Below are effective electron mass and minimum direct gap of 14 crystals that contain titanium. We calculated them with VASP at the LAK level. Before these calculations, all structures had been relaxed with r2SCAN.

| crystal | electron mass (mₑ) | minimum direct gap (eV) |
|---|---|---|
| BaCaTi2O6 (P4/mmm) | 0.65 | 2.661 |
| Ba3HfTi2O9 (Pmm2) | 0.96 | 3.108 |
| TiSiGe2O8 (Cmmm) | 1.55 | 2.458 |
| Zr2TiO6 (P-3m1) | 2.15 | 2.580 |
| BaSrZrTiO6 (Pmmm) | 0.69 | 3.019 |
| BaSrHfTiO6 (Pmmm) | 0.75 | 3.084 |
| CaTi2PbO6 (P4/mmm) | 0.70 | 2.684 |
| Ba2TiPbO6 (Amm2) | 0.45 | 1.555 |
| ZrHfTi2O8 (C2/m) | 1.01 | 2.678 |
| SrCaTi2O6 (P4/mmm) | 0.63 | 2.768 |
| Ti2Pb3O7 (I4/mmm) | 0.75 | 2.440 |
| Sr3HfTi2O9 (P4/mmm) | 0.71 | 2.775 |
| Ca3HfTiO7 (I4mm) | 0.75 | 2.714 |
| HfTi3O8 (C222) | 0.77 | 2.829 |

In these crystals, effective electron mass and minimum direct gap do not appear to be related in any clear way.